## Density, volume per atom and minimum optical phonon frequency for a set of crystals of space group P4/mmm

Listed here are 7 crystals of space group P4/mmm with their density, volume per atom and minimum optical phonon frequency, each obtained from an r2SCAN+rVV10 calculation in the unnamed plane-wave code.

| crystal | density (g/cm³) | volume per atom (Å³) | min. optical phonon at Γ (cm⁻¹) |
|---|---|---|---|
| K2BrCl | 2.5 | 32.756 | 44.4 |
| BaZn4Si3 | 5.4 | 18.695 | 56.3 |
| TaInGe2O6 | 6.8 | 13.103 | −312.6 |
| TaInSn2O6 | 7.7 | 13.550 | −229.8 |
| ScPb2SbO6 | 8.5 | 13.252 | −131.4 |
| TaInPb2O6 | 9.8 | 13.697 | −167.0 |
| HgPb3O4 | 10.9 | 16.872 | −225.1 |

The highest minimum optical phonon frequency in the table belongs to BaZn4Si3, at 56.3 cm⁻¹, and the lowest to TaInGe2O6, at −312.6 cm⁻¹. Where the minimum optical phonon frequency is higher, the volume per atom is usually larger too. For ScPb2SbO6 and HgPb3O4, things go the other way: ScPb2SbO6 leads in minimum optical phonon frequency with −131.4 cm⁻¹ against −225.1 cm⁻¹, but its volume per atom is smaller, at 13.252 Å³ compared with 16.872 Å³. Along TaInGe2O6 −312.6 cm⁻¹, TaInSn2O6 −229.8 cm⁻¹, TaInPb2O6 −167.0 cm⁻¹, one element is replaced by the next one down its group, and the minimum optical phonon frequency goes up at each step. Where the phonon table shows a negative frequency, the frequency is in fact imaginary. This indicates that the structure is not stable in its present form. From calculations of this kind alone, it cannot be said whether every one of these crystals can be made. Some exist only on paper.